**Calculated maximum atomic spin moment and gap between filled and empty levels of sulfur-doped crystals that contain bromine**

Using VASP 6.6.1 at the PBE level, we calculated the maximum atomic spin moment and gap between filled and empty levels of 10 sulfur-doped crystals that contain bromine. The results are tabulated below.

```
crystal,crystal structure,defect,max. spin moment of an atom (μB),gap between filled and empty levels (eV)
Rb3BrCl2,P-6m2,"S-doped, cell of 24 atoms",0.50,0.000
CsK3Br4,Im-3m,"S-doped, cell of 32 atoms",0.49,0.427
Li3BrCl2,P3m1,"S-doped, cell of 48 atoms",0.47,0.000
Li4Br3Cl,Pm-3m,"S-doped, cell of 32 atoms",0.45,0.539
K2IBr,P4/mmm,"S-doped, cell of 32 atoms",0.45,0.562
Na2BrF,P4/mmm,"S-doped, cell of 32 atoms",0.45,0.000
LiBr,I4/mmm,"S-doped, +2% biaxial strain in the (001) plane, cell of 32 atoms",0.44,0.369
Li4BrCl3,Cmmm,"S-doped, cell of 32 atoms",0.43,0.528
AuBr,Fddd,"S-doped, +2% biaxial strain in the (110) plane, cell of 32 atoms",0.38,0.344
Na3BrO,Pm-3m,"S-doped, cell of 40 atoms",0.12,0.000
```

Within this set, knowing the maximum atomic spin moment of a crystal says little about its gap between filled and empty levels.